Table lists 10 crystals that contain oxygen with volume per atom and band gap, calculated with PBEsol in VASP. The mean atomic mass needs no calculation and is given from the formula.

```json
[
  {"crystal": "BaPbO3", "structure": "R3m", "mean atomic mass (u)": 79, "volume per atom (Å³)": 15.7, "band gap (eV)": 0.00},
  {"crystal": "Pr2TiNiO6", "structure": "Fm-3m", "mean atomic mass (u)": 48, "volume per atom (Å³)": 11.3, "band gap (eV)": 0.00},
  {"crystal": "AgBiO2", "structure": "P6_3/mmc", "mean atomic mass (u)": 87, "volume per atom (Å³)": 18.1, "band gap (eV)": 0.59},
  {"crystal": "K4TiO4", "structure": "P-1", "mean atomic mass (u)": 30, "volume per atom (Å³)": 18.7, "band gap (eV)": 3.28},
  {"crystal": "CaTi2SnO6", "structure": "Pmm2", "mean atomic mass (u)": 35, "volume per atom (Å³)": 12.9, "band gap (eV)": 1.73},
  {"crystal": "Cd2Ru2O7", "structure": "Fd-3m", "mean atomic mass (u)": 49, "volume per atom (Å³)": 11.7, "band gap (eV)": 0.00},
  {"crystal": "Mg3Zn2HgO6", "structure": "C2", "mean atomic mass (u)": 42, "volume per atom (Å³)": 12.6, "band gap (eV)": 0.94},
  {"crystal": "Zr2TiWO8", "structure": "Pm", "mean atomic mass (u)": 45, "volume per atom (Å³)": 11.8, "band gap (eV)": 0.00},
  {"crystal": "HfTa3O8", "structure": "Cmmm", "mean atomic mass (u)": 71, "volume per atom (Å³)": 10.2, "band gap (eV)": 0.00},
  {"crystal": "MgFe4NiO8", "structure": "F-43m", "mean atomic mass (u)": 31, "volume per atom (Å³)": 9.3, "band gap (eV)": 0.00}
]
```

In most rows a larger band gap goes with a larger volume per atom. Exception: CaTi2SnO6 has the larger band gap (1.73 eV vs 0.59 eV for AgBiO2), but its volume per atom is smaller (12.9 Å³ vs 18.1 Å³).